# Table of band gap, electron affinity, ionisation energy and layer spacing for sheets that contain chlorine

For 7 sheets that contain chlorine I computed band gap, electron affinity, ionisation energy and layer spacing at the PBE+D3(BJ) level in VASP. The table gives the values.

```
crystal                  form  band gap (eV)  electron affinity (eV)  ionisation energy (eV)  layer spacing (Å)
ZrNCl                3 layers            1.8                    4.75                   6.554              9.185
GaTeCl               2 layers            2.2                    4.25                   6.461              7.208
InClO                2 layers            2.5                    5.14                   7.638              8.123
ScCl3                4 layers            3.7                    4.33                   8.050              5.894
CdCl2    parallel, Cl over Cd            3.7                    4.23                   7.979              5.915
AlGaCl6              2 layers            3.9                    3.98                   7.841              5.919
MgCl2    parallel, Cl over Cl            5.9                    2.26                   8.212              6.397
```

In most cases I see a larger band gap go along with a higher ionisation energy. An exception is ScCl3: its ionisation energy (8.050 eV) is higher than that of AlGaCl6 (7.841 eV), yet its band gap (3.7 eV) is smaller than that of AlGaCl6 (3.9 eV). Of all the crystals, MgCl2 has the largest band gap, at 5.9 eV, and ZrNCl has the smallest, at 1.8 eV.